Calculated effective hole mass and bulk modulus of crystals of three elements

In what follows, 13 crystals of three elements are compared by their effective hole mass and bulk modulus, all calculated with PBE+D3(BJ) in the unnamed plane-wave code.

```
crystal,hole mass (mₑ),bulk modulus (GPa)
LuYCl6 (C2),1.477,12
ZnPbI4 (R-3m),0.737,16
Sc2SeS2 (P-3m1),1.172,28
SnSeS (C2/m),0.749,34
SnSeS (P3m1),0.697,35
ZrPtS4 (P-1),0.843,37
Hf3Se2S4 (C2/m),0.273,38
Hf4SeS7 (P3m1),0.635,38
ZrHf2S6 (C2/m),0.647,39
HfPtS4 (P2/m),0.579,41
PtSnS4 (P2/m),0.495,45
W2Te3Se (P-6m2),0.563,51
Sc2H3Br3 (R32),0.516,52
```

Between Hf3Se2S4 and LuYCl6 lies the full spread in effective hole mass, from 0.273 mₑ to 1.477 mₑ. Where the bulk modulus is higher, the effective hole mass is usually smaller. An exception appears with W2Te3Se and Hf3Se2S4. Although W2Te3Se has the higher bulk modulus (51 GPa against 38 GPa), its effective hole mass of 0.563 mₑ is larger than the 0.273 mₑ of Hf3Se2S4. The 4 crystals that contain hafnium have a mean effective hole mass of 0.533 mₑ, the others one of 0.805 mₑ.